### Calculated formation energy, elastic constant C33 and elastic constant C44 of crystals that contain hafnium

Calculations with PET-OMat-S+D3(BJ) in UPET supplied the formation energy, elastic constant C33 and elastic constant C44 of the 15 crystals that contain hafnium shown in the table.

| crystal | structure | formation energy (eV/atom) | C33 (GPa) | C44 (GPa) |
|---|---|---|---|---|
| HfSnS4 | P3m1 | −1.12 | 34.1 | 6 |
| ZrHfNi2Sn2 | R3m | −0.70 | 228.5 | 87 |
| HfSiC2 | P3m1 | −0.14 | 347.0 | 5 |
| HfPtS4 | P3m1 | −1.08 | 41.1 | 12 |
| Hf3Si3N8 | R-3m | −1.21 | 457.3 | 64 |
| HfS2 | CdI2 type | −1.71 | 51.5 | 14 |
| Hf2BrN2Cl | R3m | −2.02 | 31.8 | 1 |
| ZrHfS4 | P3m1 | −1.68 | 45.6 | 10 |
| ZrHfSn3Se5S5 | P3m1 | −0.89 | 35.2 | 9 |
| Hf2CN4 | P-3m1 | −1.28 | 338.3 | 16 |
| Hf2Se3S | P-3m1 | −1.43 | 47.0 | 15 |
| HfSeS | P3m1 | −1.52 | 50.3 | 15 |
| HfSi5N8 | I-4 | −1.17 | 255.5 | 120 |
| Zr3HfSe7S | P3m1 | −1.39 | 54.6 | 18 |
| HfSn2S6 | R-3 | −0.87 | 43.1 | 12 |

In these crystals, the elastic constant C33 and the formation energy do not appear to be related in any clear way.